# Computed density of states near the Fermi level and work function for films with (010) faces

For 12 films with (010) faces, the density of states near the Fermi level and work function given below were calculated with RPBE in GPAW. All structures were first relaxed with PBE and then used for these calculations.

| crystal | crystal structure | film | DOS within 0.2 eV of the Fermi level (states/eV per atom) | work function (eV) |
|---|---|---|---|---|
| Nb2Se3(010) | P2_1/m | 6.9 Å | 0.45 | 4.74 |
| PdTeSe(010) | C2/m | 7.9 Å | 0.53 | 4.74 |
| FeB(010) | Pnma | 8.8 Å | 0.88 | 4.72 |
| Pt2SiGe(010) | P2_1/m | 5.5 Å | 0.47 | 4.66 |
| MoAsP(010) | Cmc2_1 | 11.6 Å | 0.34 | 4.62 |
| NiIrSi2(010) | – | 12 Å, Ir at the surface | 0.35 | 4.54 |
| Ni2PtIrSi4(010) | – | 12 Å, Pt at the surface | 0.42 | 4.50 |
| HfSi(010) | NiAs type | 9.7 Å | 0.31 | 4.37 |
| GaCoCuAs(010) | Pmn2_1 | 17.3 Å | 0.54 | 4.32 |
| NbMo(010) | – | 9 Å, Mo at the surface | 0.96 | 4.32 |
| ZrTaMo(010) | Cmmm | 6.9 Å | 1.53 | 4.17 |
| Li3Mg2(010) | C2/m | 9.6 Å | 0.45 | 3.20 |

Between the density of states near the Fermi level and the work function of these crystals there is no clear connection. ZrTaMo(010) has the highest density of states near the Fermi level in the table, at 1.53 states/eV per atom, and HfSi(010) the lowest, at 0.31 states/eV per atom.